This table collects calculated band gaps for 15 crystals that contain cadmium, obtained with PBE in Quantum ESPRESSO. The crystal structures had been relaxed with r2SCAN before these calculations. The column for mean atomic mass follows from the formula of each crystal and does not depend on the calculations.

```json
[
  {"crystal": "CdGe2SnO7 (C2)", "mean atomic mass (u)": 44.40, "band gap (eV)": 2.00},
  {"crystal": "ZnCd2WN4 (Pc)", "mean atomic mass (u)": 66.26, "band gap (eV)": 1.46},
  {"crystal": "Cd3WN4 (Pmn2_1)", "mean atomic mass (u)": 72.14, "band gap (eV)": 1.19},
  {"crystal": "Zn2Cd3Se2S3 (Cm)", "mean atomic mass (u)": 72.21, "band gap (eV)": 1.01},
  {"crystal": "Zn3CdTe2S2 (Cmm2)", "mean atomic mass (u)": 78.48, "band gap (eV)": 0.72},
  {"crystal": "Cd2SeS (P6_3mc)", "mean atomic mass (u)": 83.96, "band gap (eV)": 0.69},
  {"crystal": "Mg4Cd4Te5Se3 (Pm)", "mean atomic mass (u)": 88.86, "band gap (eV)": 1.14},
  {"crystal": "Zn4Cd4Te5Se3 (Pm)", "mean atomic mass (u)": 99.13, "band gap (eV)": 0.56},
  {"crystal": "CdHgSeS (R3m)", "mean atomic mass (u)": 106.01, "band gap (eV)": 0.00},
  {"crystal": "Cd2TeSe (P6_3mc)", "mean atomic mass (u)": 107.85, "band gap (eV)": 0.19},
  {"crystal": "CdAg (P4/mmm)", "mean atomic mass (u)": 110.14, "band gap (eV)": 0.00},
  {"crystal": "Cd7Sb (P4/mmm)", "mean atomic mass (u)": 113.58, "band gap (eV)": 0.00},
  {"crystal": "CdPb3Se4 (C2/m)", "mean atomic mass (u)": 131.24, "band gap (eV)": 0.79},
  {"crystal": "CdPb3Te2Se2 (Cm)", "mean atomic mass (u)": 143.39, "band gap (eV)": 0.60},
  {"crystal": "CdPb3Te4 (C2/m)", "mean atomic mass (u)": 155.55, "band gap (eV)": 0.36}
]
```

Crystals with a higher mean atomic mass mostly have a smaller band gap. Compared with CdHgSeS, CdPb3Te2Se2 has a higher mean atomic mass (143.39 u against 106.01 u) but a larger band gap (0.60 eV against 0.00 eV), which runs against the trend.